# A comparison of elastic constant C11 and density among crystals that contain tantalum

Here we give the elastic constant C11 and density for 13 crystals that contain tantalum. These are calculated values, obtained with PET-OMAD-S in UPET.

```
crystal             structure  C11 (GPa)  density (g/cm³)
TaW2Mo                  F-43m      405.0            16.73
Ta3Pb                   Pm-3n      303.3            16.70
Ta3SiC2              P6_3/mmc      335.1            13.04
Ta2NbN3                 P-6m2      548.8            12.91
HfTaSi                 P4/nmm      184.6            12.29
Ta3VMoC5                  R3m      508.8            12.02
TiTaWC3                  I4mm      517.8            11.96
YTaC2                    R-3m      434.1             9.52
TaNb5CN5                 P3m1      432.7             9.46
Ta3Al3N8                 R-3m      410.5             8.08
TaTe4                  P4/mcc       80.9             7.96
KTaO3        cubic perovskite      428.9             7.03
ZrTi2Ta2Si5               R3m      198.1             6.84
```

TaW2Mo has the highest density in the set, at 16.73 g/cm³, while the lowest density belongs to ZrTi2Ta2Si5, at 6.84 g/cm³. The elastic constant C11 and the density appear to vary independently here. Compare TaW2Mo (elastic constant C11 405.0 GPa, density 16.73 g/cm³) with Ta3Al3N8 (elastic constant C11 410.5 GPa, density 8.08 g/cm³). The elastic constant C11 nearly agrees, while the density does not.